Using GPAW 26.7.0 with PBEsol, we calculated the effective electron mass, minimum direct gap and effective hole mass of 8 crystals that contain oxygen, and the results are collected in the table. Structures used here were relaxed beforehand with PBE. Mean atomic mass is not a calculated result but follows from the chemical formula.

| crystal | structure | electron mass (mₑ) | mean atomic mass (u) | minimum direct gap (eV) | hole mass (mₑ) |
|---|---|---|---|---|---|
| MgCO3 | R-3c | 1.14 | 16.9 | 5.574 | 3.2 |
| Sc3InO6 | Cm | 0.57 | 34.6 | 3.409 | 2.7 |
| MgCdGe2O6 | R3 | 0.23 | 37.8 | 2.236 | 2.3 |
| HfTiO4 | I-4m2 | 0.79 | 48.4 | 2.460 | 2.6 |
| Bi2AsPO8 | C2 | 0.88 | 54.3 | 3.361 | 1.7 |
| SrHfTiPbO6 | Pmmm | 0.73 | 61.7 | 2.380 | 0.5 |
| BaSnO2 | R3m | 1.14 | 72.0 | 2.319 | 1.1 |
| YTaPb2O6 | Amm2 | 0.45 | 78.0 | 3.037 | 0.7 |

As a rule, though not always, the entries with a higher mean atomic mass show a smaller effective hole mass. HfTiO4 and MgCdGe2O6 run against this tendency: HfTiO4 has the higher mean atomic mass of the two (48.4 u against 37.8 u), yet its effective hole mass is larger (2.6 mₑ against 2.3 mₑ).